Calculated layer spacing, minimum direct gap and mean nearest-neighbour distance for sheets that contain molybdenum

Here are the layer spacing, minimum direct gap and mean nearest-neighbour distance I got for 9 sheets that contain molybdenum. All values were calculated in VASP with rev-vdW-DF2.

| crystal | form | layer spacing (Å) | minimum direct gap (eV) | mean nearest-neighbour distance (Å) |
|---|---|---|---|---|
| MoBr2O2 | 2 layers | 7.57 | 1.12 | 2.039 |
| MoO3 | 2 layers | 7.18 | 2.56 | 1.769 |
| WMoTe3S | 2 layers | 7.00 | 0.75 | 2.574 |
| Mo2Te3S | 2 layers | 6.99 | 0.78 | 2.570 |
| WMoTe2Se2 | 3 layers | 6.98 | 1.10 | 2.604 |
| MoTeSe | turned 180°, Te over Mo | 6.77 | 0.78 | 2.610 |
| WMo2Se6 | 2 layers | 6.52 | 1.45 | 2.539 |
| MoSe2 | parallel, Se over a hollow | 6.51 | 1.45 | 2.538 |
| W2MoS6 | 2 layers | 6.19 | 1.32 | 2.413 |

The minimum direct gap ranged from 0.75 eV for WMoTe3S up to 2.56 eV for MoO3. Crystals with a larger mean nearest-neighbour distance mostly had a smaller minimum direct gap. WMo2Se6 and MoBr2O2 did not fit this. The mean nearest-neighbour distance of WMo2Se6 was larger (2.539 Å against 2.039 Å), but its minimum direct gap was larger, 1.45 eV against 1.12 eV. Taking only the 4 crystals that contain tellurium, I got a mean minimum direct gap of 0.85 eV. The others gave a mean of 1.58 eV.